Here we collect density, mean nearest-neighbour distance, band gap and effective electron mass of 15 crystals that contain zirconium, each value calculated with r2SCAN+D3(BJ) using the unnamed code.

| crystal | structure | density (g/cm³) | mean nearest-neighbour distance (Å) | band gap (eV) | electron mass (mₑ) |
|---|---|---|---|---|---|
| ZrTiSe2S4 | Pm | 4.28 | 2.35 | 0.610 | 0.98 |
| ZrTiSe2S2 | P3m1 | 4.47 | 2.53 | 0.325 | 0.77 |
| ZrHfSn2S8 | Pm | 4.61 | 2.54 | 1.304 | 0.77 |
| ZrSnSe2S2 | P3m1 | 4.91 | 2.61 | 0.872 | 0.46 |
| Na2La2Zr3O10 | I4/mmm | 5.11 | 2.10 | 3.860 | 1.14 |
| SrZrAl2O6 | P4/mmm | 5.51 | 1.97 | 2.148 | 0.64 |
| Zr2Se3S | P2_1 | 5.62 | 2.66 | 0.677 | 0.60 |
| Zr2HfSe6 | R-3 | 6.06 | 2.67 | 0.661 | 0.51 |
| Zr3PtSe8 | P-3m1 | 6.20 | 2.62 | 0.512 | 0.44 |
| Zr3HfSe8 | P-4m2 | 6.34 | 2.67 | 0.713 | 0.54 |
| ZrHf2TiO8 | C222 | 6.47 | 2.00 | 3.442 | 0.95 |
| ZrPt3S8 | P-3m1 | 6.47 | 2.41 | 1.002 | 0.62 |
| ZrHf4Se8S2 | P3m1 | 6.73 | 2.65 | 0.613 | 0.54 |
| Zr3HfO8 | P-42m | 7.21 | 2.07 | 4.723 | 0.85 |
| ZrHf2TiO8 | I-4 | 7.95 | 1.97 | 3.904 | 2.97 |

We see a general tendency for a larger effective electron mass to go with a smaller mean nearest-neighbour distance. Compare ZrTiSe2S4 with SrZrAl2O6: the effective electron mass of ZrTiSe2S4 is larger (0.98 mₑ against 0.64 mₑ), and still its mean nearest-neighbour distance is larger, at 2.35 Å against 1.97 Å.